### Band gap and volume per atom for a set of crystals of space group P2_1/m

The table lists the band gap and volume per atom of 11 crystals of space group P2_1/m. All values were calculated with r2SCAN+rVV10 in VASP.

| crystal | band gap (eV) | volume per atom (Å³) |
|---|---|---|
| Pb2TeSe | 0.813 | 31.6 |
| ZrTe3 | 0.000 | 29.6 |
| GeSnSe2 | 0.795 | 25.5 |
| ZrSe3 | 0.611 | 24.1 |
| HfSeS | 1.034 | 23.9 |
| WMoSe4 | 0.000 | 21.3 |
| ZrS3 | 1.434 | 20.9 |
| CrCoS2Br2 | 0.434 | 20.9 |
| HfS2 | 1.369 | 19.7 |
| Mo2SeS3 | 0.929 | 18.8 |
| FeCoB2 | 0.000 | 7.8 |

Replacing one element by the next one down its group lowers the band gap each time: ZrS3 1.434 eV, ZrSe3 0.611 eV, ZrTe3 0.000 eV. The volume per atom does not follow the band gap in any clear way in these data.